# Formation energy and net spin moment per atom across crystals that contain rubidium

For 6 crystals that contain rubidium, formation energy and net spin moment per atom were calculated with PBE, using VASP 6.6.1. The results are tabulated below.

| crystal | structure | formation energy (eV/atom) | net moment per atom (μB) |
|---|---|---|---|
| Rb4VS4 | P-43m | -1.045 | 0.1 |
| RbIn2Ni4 | I4/mcm | 0.066 | 0.0 |
| RbCaNi4As4 | P4/mmm | -0.512 | 0.0 |
| CsRbNi2Cl6 | P-6m2 | -1.230 | 0.4 |
| RbFeTe2 | C2/c | -0.489 | 0.0 |
| RbYMn2O6 | P-6m2 | -1.901 | 0.6 |

As a rule, the formation energy is lower in crystals whose net spin moment per atom is larger.